### Crystals of space group R-3m that contain tellurium: density, lattice parameter a and formation energy

For 10 crystals of space group R-3m that contain tellurium, we calculated the density, lattice parameter a and formation energy with SevenNet-l3i5+D3(BJ), running SevenNet. Here is what came out. The mean atomic mass is given by the formula of each crystal and is not an output of the calculations.

```
crystal,mean atomic mass (u),density (g/cm³),a (Å),formation energy (eV/atom)
Bi8Te9,165.90,8.179,4.40,-0.22
Bi2Te3,160.15,7.926,4.38,-0.25
Bi2Te2Se,150.43,7.891,4.29,-0.32
Bi2TeI,168.12,7.617,4.35,-0.36
MnBi2Te2Se2,126.58,7.508,4.13,-0.33
BiSbTeSe2,123.26,7.071,4.17,-0.27
Sb2Te3,125.26,6.625,4.27,-0.14
Sb2TeSe2,105.81,6.361,4.12,-0.21
Sc2Te3,94.54,5.578,4.05,-1.21
GaGeTe,89.98,5.391,4.07,-0.22
```

- None of the other crystals reaches the lattice parameter a of Bi8Te9, which is 4.40 Å, and none goes below that of Sc2Te3, which is 4.05 Å.
- Where the density is higher, the lattice parameter a is usually larger too.
- Compare MnBi2Te2Se2 with Sb2Te3. The density is higher for MnBi2Te2Se2 (7.508 g/cm³ against 6.625 g/cm³), but the lattice parameter a of MnBi2Te2Se2 is smaller (4.13 Å against 4.27 Å).
- Splitting the table, we find a mean lattice parameter a of 4.29 Å for the 6 crystals that contain bismuth and 4.13 Å for the others.